For 11 point defects in crystals that contain nitrogen, the maximum atomic spin moment and defect formation energy were calculated with PBEsol in VASP and are given below.

```
crystal	crystal structure	defect	max. spin moment of an atom (μB)	defect formation energy (eV)
GaN	wurtzite	Ga interstitial, cell of 37 atoms	0.2	8.3
AlBN2	P-4m2	Al vacancy, cell of 63 atoms	0.2	7.0
Al4InN5	R-3m	N interstitial, cell of 41 atoms	0.2	4.4
GaAl3N4	P3m1	N interstitial, +3% biaxial strain in the (0001) plane, cell of 33 atoms	0.3	4.1
Na3BN2	P2_1/c	N interstitial, cell of 25 atoms	0.3	2.3
Si3N4	P31c	N interstitial, cell of 29 atoms	0.3	4.8
AlN	wurtzite	Al vacancy, +2.4% biaxial strain in the (0001) plane, cell of 47 atoms	0.4	6.4
GaAlN2	P3m1	Al vacancy, cell of 35 atoms	0.4	9.4
GaIn3N4	P3m1	In vacancy (site 1 of 6), cell of 47 atoms	0.5	6.4
Ge5SnN8	Pm	Ge vacancy (site 4 of 5), cell of 27 atoms	0.6	9.3
Ti3CrN4	P4/mmm	Cr-on-Ti antisite (site 2 of 2), cell of 32 atoms	2.1	2.8
```

The Al vacancy in GaAlN2 has the highest defect formation energy in the table (9.4 eV), and the N interstitial in Na3BN2 has the lowest defect formation energy (2.3 eV). The defect formation energy does not follow the maximum atomic spin moment in any clear way.

Charge state: neutral. Reservoir for exchanged atoms: the pure elements.